In this example we consider 9 crystals of space group Fm-3m. For each of them the degree of spin polarisation near the Fermi level, volume per atom, maximum atomic spin moment and density of states near the Fermi level were calculated at the PBEsol level using GPAW 26.7.0, and the results are collected in the following table.

```
crystal    degree of spin polarisation (%)  volume per atom (Å³)  max. spin moment of an atom (μB)  DOS within 0.2 eV of the Fermi level (states/eV per atom)
Ca2ZrRuO6                               67                 12.48                              1.39                                                        0.3
Cs2NaNiF6                              100                 15.88                              0.80                                                        0.5
SrCaRu2O6                                9                 11.74                              1.12                                                        0.5
NbFe3                                    3                 12.40                              2.51                                                        0.5
K2MoCl6                                100                 25.26                              1.56                                                        0.5
Rb2MoCl6                               100                 26.76                              1.56                                                        0.6
Cs2IrCl6                                83                 28.72                              0.58                                                        0.7
FeRu7                                   17                 13.06                              1.57                                                        1.1
AlCo3                                   64                 11.05                              1.69                                                        1.2
```

The table suggests a connection between degree of spin polarisation near the Fermi level and volume per atom. Crystals with a higher degree of spin polarisation near the Fermi level usually show a larger volume per atom as well. The trend does not hold for Cs2NaNiF6 and Cs2IrCl6. Although the degree of spin polarisation near the Fermi level of Cs2NaNiF6 is higher (100 % compared with 83 %), its volume per atom of 15.88 Å³ is smaller than the 28.72 Å³ of Cs2IrCl6. If we separate the 3 crystals that contain chlorine from the rest, we find an average volume per atom of 26.91 Å³ for this group and 12.77 Å³ for the remaining crystals.